Calculated values of Fermi velocity, net spin moment per atom and degree of spin polarisation near the Fermi level follow for 7 crystals that contain titanium. Method: r2SCAN. Program: unnamed code.

| crystal | mean Fermi velocity (×10⁵ m/s) | net moment per atom (μB) | degree of spin polarisation (%) |
|---|---|---|---|
| TiAg (I4_1/amd) | 4.1 | 0.810 | 0.2 |
| TiGa2 (P6/mmm) | 3.1 | 0.194 | 51.7 |
| TiAl2Co (Heusler) | 2.7 | 0.408 | 53.9 |
| TiPbN2 (P-6m2) | 3.0 | 0.302 | 58.9 |
| TiAl2Ni (Heusler) | 3.2 | 0.490 | 48.0 |
| TiAl2Pt (Heusler) | 4.4 | 0.559 | 81.2 |
| TiCo2Ge (Heusler) | 4.3 | 0.500 | 99.9 |

- On the whole, the Fermi velocity is higher where the net spin moment per atom is larger.
- TiAl2Co and TiGa2 are an exception. The net spin moment per atom of TiAl2Co, 0.408 μB, exceeds that of TiGa2, 0.194 μB, yet the Fermi velocity of TiAl2Co is lower: 2.7 ×10⁵ m/s against 3.1 ×10⁵ m/s.
- The lowest Fermi velocity is that of TiAl2Co, 2.7 ×10⁵ m/s. The highest is that of TiAl2Pt, 4.4 ×10⁵ m/s.